Calculations with LDA in GPAW give the density and volume per atom of the 9 crystals that contain lead shown in the table.

```
crystal      structure  density (g/cm³)  volume per atom (Å³)
SiSnPbO6            P2              4.3                 19.09
LiPb            P4/mmm              8.6                 20.76
AlPbS2F         P4/mmm              6.3                 16.75
Mg3PbSe4         P-43m              4.4                 28.08
YAuPb     half-Heusler             11.1                 24.69
CdPbSe2           R-3m              8.1                 24.34
Si5Pb              P-1              4.3                 22.14
PbTe          P6_3/mmc              7.0                 39.88
RhPb              R-3m             13.8                 18.68
```

Across the table, volume per atom does not follow density in any evident way. The density of a crystal equals its mean atomic mass divided by its volume per atom. With the mass in u and the volume in Å³, multiplying by 1.6605 gives g/cm³.

Volumes obtained with LDA are usually slightly smaller than measured ones, which makes the densities slightly too high.